We ran HSE06@PBE calculations in GPAW 26.7.0 for 10 point defects in crystals that contain aluminium, and the table shows the resulting maximum atomic spin moment and gap between filled and empty levels. The geometries going into these calculations come from a prior relaxation with r2SCAN.

| crystal | crystal structure | defect | max. spin moment of an atom (μB) | gap between filled and empty levels (eV) |
|---|---|---|---|---|
| Al2Ga2GeO8 | C2/m | N-doped, cell of 26 atoms | 0.30 | 3.31 |
| AlCl3 | – | Al vacancy, sheet, cell of 31 atoms | 0.23 | 2.08 |
| AlBN2 | R3m | Al vacancy, cell of 27 atoms | 0.30 | 2.03 |
| Al2SiGeO7 | Cm | Sb-doped, cell of 44 atoms | 0.19 | 1.72 |
| Al4CdO7 | C2/c | 6.25% Hg | 0.18 | 1.27 |
| AlGaTeS2 | Imm2 | Bi-doped, cell of 30 atoms | 0.28 | 1.27 |
| AlGaB2N4 | Amm2 | N vacancy (next to 2 Al and 2 B), cell of 31 atoms | 0.06 | 1.20 |
| Al5InN6 | Cm | C-doped, cell of 36 atoms | 0.18 | 1.12 |
| Al4PN3 | Pm | Si-doped, cell of 32 atoms | 0.18 | 0.84 |
| ZnAl2S4 | I-4 | 10% Ge | 0.15 | 0.74 |

There is a general trend in the table for the maximum atomic spin moment to be larger where the gap between filled and empty levels is larger. One exception is the N vacancy in AlGaB2N4. Its gap between filled and empty levels is larger than that of Si-doped Al4PN3 (1.20 eV against 0.84 eV), yet its maximum atomic spin moment is smaller (0.06 μB against 0.18 μB). If you split the table, the 3 crystals that contain oxygen come to a mean gap between filled and empty levels of 2.10 eV, compared with 1.33 eV for the rest. The gap between filled and empty levels spans from 0.74 eV for ZnAl2S4 with 10% Ge up to 3.31 eV for N-doped Al2Ga2GeO8.